The table lists the band gaps of 6 crystals of space group Imm2, calculated with revPBE+D3(BJ) in GPAW 26.7.0. Before these calculations, all structures had been relaxed with PBE. Unlike the other columns, the mean atomic mass follows directly from each formula.

| crystal | band gap (eV) | mean atomic mass (u) |
|---|---|---|
| Al5SbP4 | 0.634 | 38 |
| Ga5SbP4 | 0.582 | 59 |
| In5SbP4 | 0.000 | 82 |
| B5SbP4 | 0.510 | 30 |
| ZnHg2Te3 | 0.000 | 142 |
| Sn2TeS3 | 0.000 | 77 |

The band gap follows no steady trend in the series B5SbP4 0.510 eV, Al5SbP4 0.634 eV, Ga5SbP4 0.582 eV, In5SbP4 0.000 eV. The mean atomic mass and the band gap tend to move in opposite directions: a higher mean atomic mass usually goes with a smaller band gap. Al5SbP4 and B5SbP4 go against this tendency. The mean atomic mass of Al5SbP4 is higher (38 u against 30 u), yet its band gap is larger: 0.634 eV against 0.510 eV.